**Calculated mean nearest-neighbour distance and surface energy of films that contain zirconium**

The table lists the mean nearest-neighbour distance and surface energy of 7 films that contain zirconium. All values were calculated with PET-MAD-S 1.6 in UPET.

\begin{tabular}{lrrrr}
\hline
crystal & crystal structure & film & mean nearest-neighbour distance (Å) & surface energy (J/m²) \\
\hline
ZrNbC2(10-10) & R-3m & 4.6 Å & 2.085 & 3.7 \\
ZrTa5C6(100) & C2/m & 9.6 Å & 2.154 & 3.7 \\
ZrRe2(10-10) & P6\_3/mmc & 13.7 Å & 2.699 & 2.9 \\
ZrC(11-20) & R3m & 4.9 Å & 2.081 & 2.5 \\
ZrN(10-10) & NiAs type & 8.3 Å & 2.229 & 2.3 \\
ZrAg5(110) & P4/mmm & 6.2 Å & 2.853 & 1.2 \\
Sr2ZrTiO6(100) & I4/m & 5.6 Å & 2.017 & 1.1 \\
\hline
\end{tabular}

We see no clear link between the mean nearest-neighbour distance and the surface energy here.